The table lists the density, Fermi velocity and density of states near the Fermi level of 7 crystals that contain carbon, as calculated with mBEEF in VASP.

| crystal | structure | density (g/cm³) | mean Fermi velocity (×10⁵ m/s) | DOS within 0.2 eV of the Fermi level (states/eV per atom) |
|---|---|---|---|---|
| Ta2C | R-3m | 15.24 | 3.953 | 0.6 |
| Hf2C | R-3m | 12.82 | 3.981 | 0.6 |
| Zr2C | R-3m | 6.27 | 3.989 | 0.5 |
| Mo2C | CdI2 type | 9.18 | 6.650 | 0.5 |
| TaC | zinc blende | 11.67 | 7.471 | 0.3 |
| MoC | WC type | 8.79 | 5.892 | 0.2 |
| Al2TeC | P-4m2 | 4.33 | 3.442 | 0.2 |

The highest density in the table is found for Ta2C (15.24 g/cm³), the lowest for Al2TeC (4.33 g/cm³). The density is mostly higher where the density of states near the Fermi level is higher. Against this trend, the density of Zr2C (6.27 g/cm³) is lower than that of TaC (11.67 g/cm³), even though the density of states near the Fermi level of Zr2C (0.5 states/eV per atom) is higher than that of TaC (0.3 states/eV per atom).